For 11 point defects in crystals that contain sulfur, distance to the site's neighbours, change in volume per atom and density of states near the Fermi level were calculated with PBEsol using VASP. The results are tabulated below.

```
crystal   crystal structure                                         defect  mean distance to neighbours (Å)  change in volume (%)  DOS within 0.4 eV of the Fermi level (states/eV per atom)
Rh3Bi2S2               C2/m                                       12.5% Sn                            2.813                  -0.7                                                       0.50
CaTi2S4                P2/m                                         25% Pb                            2.740                   7.5                                                       0.41
ScS               rock salt                     Se-doped, cell of 32 atoms                            2.689                   1.0                                                       0.53
Sc2FeSO3              P-6m2                      P-doped, cell of 28 atoms                            2.644                   1.0                                                       0.36
NiS                     R3m                                       16.7% Cu                            2.404                   2.1                                                       0.58
Nb2CS              P6_3/mmc                      O-doped, cell of 32 atoms                            2.397                  -0.4                                                       0.48
BaNiS2               P4/nmm                                         25% Al                            2.348                   3.5                                                       0.47
ZnCuS2                 P3m1  25% P, +2% biaxial strain in the (0001) plane                            2.331                   0.3                                                       0.66
Cu3SbS4               I-42m                     Pt-doped, cell of 32 atoms                            2.311                   1.2                                                       0.41
Co3S4                 Fd-3m                                       8.33% Al                            2.258                   2.8                                                       0.59
CuS                P6_3/mmc                                        16.7% N                            2.042                  -7.8                                                       0.36
```

No clear link between the change in volume per atom and the density of states near the Fermi level appears here.